**Outward shift of the neighbours, gap between filled and empty levels, maximum shift of a host atom and defect formation energy in point defects in crystals that contain oxygen**

This table reports calculated outward shift of the neighbours, gap between filled and empty levels, maximum shift of a host atom and defect formation energy for 13 point defects in crystals that contain oxygen. The calculations used r2SCAN in VASP.

```
crystal    crystal structure                                                     defect  mean outward shift of neighbours (Å)  gap between filled and empty levels (eV)  max. shift of a host atom (Å)  defect formation energy (eV)
SiGe2SnO8                 P2  O vacancy (next to 1 Ge, 1 Si and 1 Sn), cell of 23 atoms                                -0.089                                     2.412                            0.5                         4.452
BAsO4                    I-4                         B-on-As antisite, cell of 30 atoms                                -0.258                                     1.344                            0.3                         0.908
WMoO6                   P4mm                         W-on-Mo antisite, cell of 32 atoms                                 0.009                                     0.572                            0.0                        -0.837
ZrHfTi2O8                 P2                  O vacancy (site 2 of 4), cell of 23 atoms                                -0.145                                     0.539                            0.1                         6.265
PtO2                    Pnnm                                O vacancy, cell of 23 atoms                                -0.080                                     0.434                            0.1                         2.816
InCuO2                  R-3m                        Cu-on-In antisite, cell of 28 atoms                                -0.083                                     0.278                            0.1                         3.096
MgMnO3                   R-3                               Mg vacancy, cell of 39 atoms                                 0.094                                     0.145                            0.2                         8.672
NaReO4                I4_1/a                               Na vacancy, cell of 23 atoms                                 0.065                                     0.000                            0.1                         6.283
KTaO3       cubic perovskite                                K vacancy, cell of 39 atoms                                 0.028                                     0.000                            0.0                         4.906
CdO                 wurtzite                               Cd vacancy, cell of 35 atoms                                 0.310                                     0.000                            0.8                         3.123
Mg4SiGeO8               P3m1                 Mg vacancy (site 1 of 2), cell of 27 atoms                                 0.132                                     0.000                            0.2                         9.216
K2PO3F                  Pnma                  K vacancy (7-fold site), cell of 27 atoms                                 0.089                                     0.000                            0.3                         5.553
Mg2GeO4               spinel                               Mg vacancy, cell of 27 atoms                                 0.117                                     0.000                            0.2                         9.460
```

For the majority of entries, a larger outward shift of the neighbours is accompanied by a smaller gap between filled and empty levels. The Mg vacancy in MgMnO3 and the K vacancy in KTaO3 run counter to this trend. The outward shift of the neighbours is 0.094 Å for the Mg vacancy in MgMnO3 and 0.028 Å for the K vacancy in KTaO3, whereas the gap between filled and empty levels is 0.145 eV and 0.000 eV, so that the gap between filled and empty levels of the Mg vacancy in MgMnO3 is larger despite its larger outward shift of the neighbours.

Defect energies are for neutral defects, with atoms exchanged against the pure elements.